Each row of the table below is one of 8 crystals of space group C2. The columns give the formation energy, volume per atom and net spin moment per atom, which we calculated with PBE in VASP 6.6.1.

| crystal | formation energy (eV/atom) | volume per atom (Å³) | net moment per atom (μB) |
|---|---|---|---|
| Cr2PtP | -0.306 | 13.12 | 0.0 |
| CoCu2SnSe4 | -0.242 | 23.18 | 0.0 |
| Ba2InCo2 | 0.159 | 26.75 | 0.0 |
| CoCu2SnTe4 | -0.076 | 28.37 | 0.0 |
| Mg3V5Fe | 0.460 | 15.90 | 0.1 |
| Cs2VBiO4 | -1.577 | 25.56 | 0.2 |
| CsCrP2Se7 | -0.424 | 31.81 | 0.3 |
| ScMn3Ga7 | -0.085 | 16.09 | 0.4 |

Sorting the crystals by formation energy did not put the volume per atom in any clear order. The largest volume per atom in the table belonged to CsCrP2Se7, with 31.81 Å³, and the smallest to Cr2PtP, with 13.12 Å³.